### Computed elastic constant C11, bulk modulus and elastic constant C44 across crystals of space group R-3m

For this exercise we computed the elastic constant C11, bulk modulus and elastic constant C44 of 18 crystals of space group R-3m with PET-OMat-S, using UPET, and collected the results in the following table.

```
crystal     C11 (GPa)  bulk modulus (GPa)  C44 (GPa)
FeW3           428.16              280.41     110.85
Si5PbN8        532.84              224.27     177.12
Cr3Al4C6       319.57              179.45     116.28
Co2Ni4Pd       326.08              175.87      78.87
Co3Cu4         291.53              162.99      54.21
Co3Ir2Si10     214.17              150.24      56.22
Zr2FePd3       225.39              146.51      46.25
TiMoSi2        181.84              128.96      86.37
LiAl2HgPd4     184.24              107.73      38.62
LaLuH6         169.82               83.93      23.31
Ga2AsP         125.40               77.49      39.19
FeNi2Bi3S8      89.32               57.07      27.80
Ge2Pb3Se5       80.08               47.98      42.44
Pb5Se4S         74.52               44.86      36.93
InPb            47.41               36.81       5.00
Sn6SbAs3        44.59               34.01       5.89
Sn6BiAs3        46.71               33.81       4.49
Cs4PBr          12.73                7.38       4.23
```

Crystals with a higher elastic constant C11 tend to have a higher bulk modulus as well. Not every pair follows the trend. Compare Si5PbN8 and FeW3: the elastic constant C11 is 532.84 GPa for Si5PbN8 and 428.16 GPa for FeW3, while the bulk modulus is 224.27 GPa and 280.41 GPa, so here the bulk modulus is lower for the crystal whose elastic constant C11 is higher.